This page collects the density of states near the Fermi level and net spin moment per atom of 9 films with (110) faces, as calculated with PBEsol in GPAW 26.7.0.

```
crystal         crystal structure    film  DOS within 0.2 eV of the Fermi level (states/eV per atom)  net moment per atom (μB)
Mn2AlCu(110)                 Pmmm   4.3 Å                                                      0.889                      1.66
MnCoNiPt(110)                Pmm2   8.5 Å                                                      1.138                      1.57
Mn2CoNi(110)               P4/mmm   4.0 Å                                                      1.245                      2.09
AlCo2Pt(110)                 Pmmm   8.5 Å                                                      1.295                      0.73
MnFe3NiPt(110)               P4mm   5.4 Å                                                      1.197                      2.22
CoGe(110)               CsCl type  10.2 Å                                                      0.643                      0.27
MnAu4(110)                   I4/m   9.1 Å                                                      0.375                      0.86
FeCo(110)               CsCl type   8.0 Å                                                      0.681                      2.22
CoNiB(110)                   Fmmm   7.1 Å                                                      0.991                      0.33
```

In this set, MnAu4(110) has the lowest density of states near the Fermi level, at 0.375 states/eV per atom, and AlCo2Pt(110) the highest density of states near the Fermi level, at 1.295 states/eV per atom. Knowing the net spin moment per atom of a crystal in this table tells one little about its density of states near the Fermi level. The mean density of states near the Fermi level is 1.210 states/eV per atom for the 3 crystals that contain platinum and 0.804 states/eV per atom for all the others.